### Crystals of space group C2/m: calculated band gap on the k-point mesh, formation energy and net spin moment per atom

The following values of band gap on the k-point mesh, formation energy and net spin moment per atom for 13 crystals of space group C2/m are calculated, not measured. The calculations used PBE+U as implemented in VASP 6.6.1. Gaps under 0.1 eV are given as zero. Mean atomic masses are taken from the chemical formula rather than from the calculations.

| crystal | gap on the k-point mesh (eV) | formation energy (eV/atom) | mean atomic mass (u) | net moment per atom (μB) |
|---|---|---|---|---|
| GdMoClO4 | 3.0 | -2.728 | 50 | 1.00 |
| VMn3Cu4O8 | 0.0 | -1.476 | 37 | 0.88 |
| Mn3NiAg4O8 | 0.0 | -1.205 | 49 | 0.81 |
| Cr2Ni2O7 | 0.0 | -1.538 | 30 | 0.55 |
| Li3Ni4CuO8 | 0.0 | -1.407 | 28 | 0.50 |
| Co2WMoO8 | 2.5 | -1.833 | 44 | 0.50 |
| Rb2Nb4Ni2O13 | 2.1 | -2.615 | 41 | 0.19 |
| Li2Zr2MnF14 | 0.0 | -3.425 | 27 | 0.17 |
| Na3Cr2SbO6 | 0.9 | -1.989 | 33 | 0.00 |
| Ti2Fe2O7 | 2.6 | -2.639 | 29 | 0.00 |
| Cr2SeO5 | 0.6 | -1.557 | 33 | 0.00 |
| Gd2Ga2Ge5 | 0.0 | -0.403 | 91 | 0.00 |
| RbKFeF5 | 4.1 | -2.924 | 34 | 0.00 |

On the whole, the formation energy tends to be lower where the band gap on the k-point mesh is larger. Co2WMoO8 does not follow this pattern: its band gap on the k-point mesh is larger than that of Li2Zr2MnF14 (2.5 eV against 0.0 eV), yet its formation energy is higher (-1.833 eV/atom against -3.425 eV/atom).

Whether each of these crystals can actually be made is not settled by such calculations. Some are known only on paper.